# Band gap, density and mean nearest-neighbour distance in crystals of space group Pm that contain nitrogen

What follows is a table of band gap, density and mean nearest-neighbour distance for 10 crystals of space group Pm that contain nitrogen, all of it calculated with PBE in CP2K.

<table>
<tr><th>crystal</th><th>band gap (eV)</th><th>density (g/cm³)</th><th>mean nearest-neighbour distance (Å)</th></tr>
<tr><td>Zr3HfNb2C3N3</td><td>0.0</td><td>8.22</td><td>2.2633</td></tr>
<tr><td>YSc4AlIn2N8</td><td>0.9</td><td>5.50</td><td>2.2176</td></tr>
<tr><td>AlGaSbN</td><td>0.0</td><td>5.10</td><td>2.1479</td></tr>
<tr><td>AlGaAsN</td><td>0.0</td><td>4.63</td><td>2.1101</td></tr>
<tr><td>AlGaPN</td><td>0.0</td><td>3.73</td><td>2.0646</td></tr>
<tr><td>YAlIn2N4</td><td>0.6</td><td>5.50</td><td>2.0627</td></tr>
<tr><td>ScAl2InN4</td><td>2.1</td><td>4.39</td><td>1.9570</td></tr>
<tr><td>Ga3In4BN8</td><td>0.3</td><td>6.23</td><td>1.9255</td></tr>
<tr><td>ZnAl2SiN4</td><td>2.4</td><td>3.96</td><td>1.8237</td></tr>
<tr><td>K2PH4N</td><td>2.1</td><td>1.39</td><td>1.6317</td></tr>
</table>

As a rule of thumb, the band gap and the mean nearest-neighbour distance pull in opposite directions here: where the band gap is larger, the mean nearest-neighbour distance tends to be smaller. YSc4AlIn2N8 and AlGaPN break the pattern. With 0.9 eV, YSc4AlIn2N8 has the larger band gap (against 0.0 eV for AlGaPN), while its mean nearest-neighbour distance of 2.2176 Å is larger than the 2.0646 Å of AlGaPN. On average, the band gap is 0.1 eV for the 4 crystals that contain gallium and 1.4 eV for the rest.